For 8 crystals of the Cu3Au type that contain iron, the table gives the lattice parameter a, maximum zone-centre phonon frequency without LO shift and minimum optical phonon frequency. The calculations used SevenNet-l3i5 as implemented in SevenNet.

| crystal | a (Å) | max. phonon at Γ, no LO shift (cm⁻¹) | min. optical phonon at Γ (cm⁻¹) |
|---|---|---|---|
| FePd3 | 3.898 | 213.96 | 117 |
| FePt3 | 3.897 | 188.59 | 118 |
| Fe3Sb | 3.792 | 227.30 | 61 |
| Fe3Ge | 3.658 | 197.39 | 122 |
| GaFe3 | 3.654 | 250.98 | 161 |
| AlFe3 | 3.647 | 351.16 | 189 |
| FeCo3 | 3.548 | 272.29 | 138 |
| Fe3Si | 3.546 | 330.23 | 180 |

The lattice parameter a ranges from 3.546 Å for Fe3Si to 3.898 Å for FePd3. The minimum optical phonon frequency tends to be lower in crystals whose lattice parameter a is larger. The tendency does not hold for FePd3 and Fe3Sb. Although the lattice parameter a of FePd3 is larger (3.898 Å against 3.792 Å), its minimum optical phonon frequency is higher (117 cm⁻¹ against 61 cm⁻¹). Fe3Ge and AlFe3 have nearly the same lattice parameter a, 3.658 Å and 3.647 Å. Their minimum optical phonon frequencies differ clearly, 122 cm⁻¹ against 189 cm⁻¹.